Computed density and elastic constant C44 of selected crystals that contain silver

The table below lists the density and elastic constant C44 of 9 crystals that contain silver, calculated with PET-OMat-S in UPET. No calculation was needed for the mean atomic mass, which is obtained from the formula.

| crystal | mean atomic mass (u) | density (g/cm³) | C44 (GPa) |
|---|---|---|---|
| Zn5AlAgSn (R3m) | 72.56 | 6.61 | 0.8 |
| AgMo3 (Fm-3m) | 98.93 | 10.13 | 5.3 |
| Sc2AlAg5 (R-3m) | 82.03 | 7.42 | 18.6 |
| Mg2In3Ag3 (P-6m2) | 89.58 | 7.07 | 20.3 |
| MnBe3AgAu3 (R3) | 97.59 | 11.55 | 30.0 |
| CdAg (CsCl type) | 110.14 | 9.37 | 42.2 |
| Al6Co2AgIr3 (P-3m1) | 80.36 | 9.86 | 48.4 |
| Ag5W3 (Im-3m) | 136.36 | 13.36 | 98.4 |
| AgRu3 (I4/mmm) | 102.77 | 11.71 | 128.6 |

- At the top of the range for elastic constant C44 is AgRu3, with 128.6 GPa. At the bottom is Zn5AlAgSn, with 0.8 GPa.
- The density and the elastic constant C44 broadly move together. A crystal with a higher density will usually have a higher elastic constant C44, though not always.
- Compare AgMo3 with Mg2In3Ag3: AgMo3 has the higher density (10.13 g/cm³ against 7.07 g/cm³) but the lower elastic constant C44 (5.3 GPa against 20.3 GPa).
- MnBe3AgAu3 and AgRu3 have nearly the same density (11.55 g/cm³ and 11.71 g/cm³), but clearly different values of elastic constant C44: 30.0 GPa and 128.6 GPa.

Some of the crystals considered here are hypothetical, and calculations of this sort do not reveal which of them could be made.